Listed below are the lattice parameter a and Fermi velocity of 7 crystals of space group P4/mmm that contain copper, each of them calculated at the optB86b-vdW level with VASP.

```json
[
  {"crystal": "NiCu2Pt", "a (Å)": 3.655, "mean Fermi velocity (×10⁵ m/s)": 2.615},
  {"crystal": "NiCu", "a (Å)": 2.486, "mean Fermi velocity (×10⁵ m/s)": 2.922},
  {"crystal": "CuIr", "a (Å)": 2.661, "mean Fermi velocity (×10⁵ m/s)": 3.286},
  {"crystal": "AlNiCu2", "a (Å)": 3.558, "mean Fermi velocity (×10⁵ m/s)": 5.693},
  {"crystal": "InNiCu2", "a (Å)": 3.722, "mean Fermi velocity (×10⁵ m/s)": 6.064},
  {"crystal": "LiZnCu2", "a (Å)": 3.694, "mean Fermi velocity (×10⁵ m/s)": 10.333},
  {"crystal": "ZnGaCu2", "a (Å)": 3.918, "mean Fermi velocity (×10⁵ m/s)": 11.638}
]
```

- Within this set, ZnGaCu2 has the largest lattice parameter a, at 3.918 Å, whereas NiCu has the smallest lattice parameter a, at 2.486 Å.
- There is a general tendency for the lattice parameter a to increase along with the Fermi velocity: a higher Fermi velocity usually goes together with a larger lattice parameter a.
- An exception can be seen in CuIr compared with NiCu2Pt, since CuIr has a higher Fermi velocity (3.286 ×10⁵ m/s as opposed to 2.615 ×10⁵ m/s) but a smaller lattice parameter a (2.661 Å as opposed to 3.655 Å).